Band gap and electron affinity of films with (10-11) faces from calculation

The following table summarizes the band gap and electron affinity calculated for 6 films with (10-11) faces, where every calculation used PBEsol in Quantum ESPRESSO.

| crystal | crystal structure | film | band gap (eV) | electron affinity (eV) |
|---|---|---|---|---|
| TiZnO3(10-11) | R-3 | 8.4 Å | 2.76 | 3.972 |
| SrSb2O6(10-11) | P-31m | 3.5 Å | 1.95 | 4.543 |
| CdTiO3(10-11) | R-3 | 4.3 Å | 2.35 | 3.579 |
| C(10-11) | R-3 | 13.4 Å, H-capped | 2.81 | 1.029 |
| Ga2O3(10-11) | R-3c | 8.3 Å | 2.00 | 5.386 |
| GaInO3(10-11) | R-3 | 8.6 Å | 1.26 | 5.225 |

- Across the table, the band gap generally runs opposite to the electron affinity: where the electron affinity is larger, the band gap is usually smaller.
- For TiZnO3(10-11) and CdTiO3(10-11) the tendency does not hold. With 3.972 eV, the electron affinity of TiZnO3(10-11) is larger than the 3.579 eV of CdTiO3(10-11), yet its band gap, 2.76 eV, is larger than 2.35 eV.
- The band gap ranges from 1.26 eV for GaInO3(10-11) to 2.81 eV for C(10-11).